Logged here are 7 crystals that contain vanadium with their band gap on the k-point mesh and maximum atomic spin moment, computed at the r2SCAN level using VASP 6.6.1. These runs used structures relaxed previously with PBE+U. Gaps under 0.1 eV are given as zero. No calculation was needed for the mean atomic mass, which is fixed by the formula.

```
crystal      structure  gap on the k-point mesh (eV)  max. spin moment of an atom (μB)  mean atomic mass (u)
VZnCuO4         P4_122                          0.00                               0.9                    35
LaVAgO4         P4/nmm                          0.00                               0.9                    52
V3Tl2BiO8         C2/m                          0.13                               1.8                    64
KVF4              Pmmn                          0.97                               1.9                    28
VBiO2F2           C2/c                          0.95                               1.9                    55
Sr5V2Mn3O15         P1                          0.16                               2.8                    38
V3Zn2CrO8          R3m                          0.50                               2.9                    33
```

By and large, the maximum atomic spin moment rises with the band gap on the k-point mesh. Crystals whose band gap on the k-point mesh is larger tend to have a maximum atomic spin moment that is larger. KVF4 goes against this: its band gap on the k-point mesh is larger than that of V3Zn2CrO8 (0.97 eV against 0.50 eV), yet its maximum atomic spin moment is smaller (1.9 μB against 2.9 μB).